## The band gap and effective electron mass of crystals that contain nitrogen

Here we summarize r2SCAN calculations in VASP 6.6.1 of the band gap and effective electron mass for 9 crystals that contain nitrogen. Before these calculations, all structures had been relaxed with PBE+D3(BJ). Unlike the other columns, the mean atomic mass is taken from the formula rather than calculated. One caution: calculations of this type do not show which of these crystals can be made, and some of them exist only on paper.

```
crystal      structure  band gap (eV)  electron mass (mₑ)  mean atomic mass (u)
HgH4C4N2Cl2       C2/m           2.63               1.977                    27
ZrTiN2Cl2         P2/m           1.27               1.234                    40
HfIN              R-3m           1.20               0.945                   106
Zr2BrN2Cl          R3m           1.89               0.807                    54
ZrNCl             R-3m           2.05               0.806                    47
AlB2PN2             Cm           0.89               0.633                    18
B4PN3             Pmm2           1.39               0.605                    15
Al3B5N8           Imm2           2.05               0.581                    15
B6PN5             Amm2           0.45               0.464                    14
```

The effective electron mass is largest for HgH4C4N2Cl2, with 1.977 mₑ, and smallest for B6PN5, with 0.464 mₑ. Crystals with a higher mean atomic mass mostly have a larger effective electron mass as well, though the trend is not strict. One exception is Zr2BrN2Cl, with a mean atomic mass of 54 u and an effective electron mass of 0.807 mₑ, compared with HgH4C4N2Cl2, with a mean atomic mass of 27 u and an effective electron mass of 1.977 mₑ. Its mean atomic mass is higher, but its effective electron mass is smaller. Taking only the 4 crystals that contain boron, the mean effective electron mass is 0.571 mₑ. The remaining crystals average 1.154 mₑ.